The table below lists the elastic constant C13 and Poisson's ratio of 13 crystals of space group I4/mmm that contain aluminium, which I calculated with PET-MAD-S 1.6 in UPET. The mean atomic mass in the table is not a result of the calculations but follows directly from the chemical formula.

```
crystal   mean atomic mass (u)  C13 (GPa)  Poisson's ratio
Sc2AlN3                     26     109.89            0.163
Sc3AlN4                     27     113.35            0.181
TaAl3                       65      57.43            0.187
NbAl3                       43      53.82            0.191
LaAl8Cu4                    47      45.99            0.231
Al4CuMo                     45      50.16            0.259
ScAl8Cu4                    40      59.10            0.271
Al4CuW                      59      68.73            0.277
TiAl4Cu                     37      55.53            0.290
Al3Mo2                      55      85.36            0.295
Ti2AlCu                     47     109.54            0.299
Al                          27      67.65            0.335
Al3In                       49      69.41            0.417
```

Of the crystals in the table, Sc3AlN4 has the highest elastic constant C13 (113.35 GPa) and LaAl8Cu4 the lowest (45.99 GPa). Within this set, the mean atomic mass and the elastic constant C13 vary without any evident connection. The mean elastic constant C13 is 94.11 GPa among the 3 crystals that contain scandium and 66.36 GPa among the others.